# Crystals that contain nitrogen: Fermi velocities

For 14 crystals that contain nitrogen, the table gives the Fermi velocities that LDA calculations in VASP yield. r2SCAN provides the relaxed crystal structures that these calculations start from. The formula alone fixes the mean atomic mass, so this column does not depend on the calculations.

| crystal | structure | mean atomic mass (u) | mean Fermi velocity (×10⁵ m/s) |
|---|---|---|---|
| Ba2N | R-3m | 96.22 | 2.73 |
| TiMoN2 | P-3m1 | 42.96 | 3.28 |
| CrN | WC type | 33.00 | 3.35 |
| NbWCN | P3m1 | 75.69 | 3.37 |
| Ca2N | R-3m | 31.39 | 4.54 |
| HfMoN2 | P-6m2 | 75.61 | 4.60 |
| ZrMoN2 | R-3m | 53.80 | 4.86 |
| VMoN2 | P-3m1 | 43.73 | 4.88 |
| TiAlN2 | R-3m | 25.72 | 4.91 |
| WMoN2 | R-3m | 76.95 | 4.97 |
| TiMoN2 | R-3m | 42.96 | 5.23 |
| MoN | WC type | 54.98 | 6.24 |
| Zr2CN | R-3m | 52.12 | 7.96 |
| ZrN | rock salt | 52.62 | 10.19 |

Knowing the mean atomic mass of a crystal in this table tells us little about its Fermi velocity. Crystals that contain zirconium, 3 in this table, reach a mean Fermi velocity of 7.67 ×10⁵ m/s, while the others average 4.37 ×10⁵ m/s.